This table gives lattice parameter c and minimum direct gap for 14 crystals of space group R-3 that contain oxygen. They were computed in VASP at the rSCAN level.

| crystal | c (Å) | minimum direct gap (eV) |
|---|---|---|
| Ti2SnPbO6 | 17.69 | 2.2 |
| MgAg2C2O6 | 16.92 | 2.2 |
| Na2MgC2O6 | 16.13 | 5.3 |
| CaSnB2O6 | 16.04 | 5.1 |
| Li2MgC2O6 | 15.63 | 5.9 |
| CaSnO3 | 15.30 | 4.1 |
| Sc2SnPbO6 | 15.11 | 3.8 |
| CdSnO3 | 15.04 | 1.9 |
| Ba2LaSbO6 | 14.82 | 4.9 |
| La2SnPbO6 | 14.51 | 3.2 |
| SnPbBi2O6 | 14.33 | 2.1 |
| La2ScAlO6 | 13.43 | 4.9 |
| Al2O3 | 13.36 | 7.0 |
| Y2ScAlO6 | 13.05 | 5.0 |

Within this table, the minimum direct gap does not follow the lattice parameter c in any clear way. The 3 crystals that contain aluminium have a mean minimum direct gap of 5.6 eV, the others one of 3.7 eV.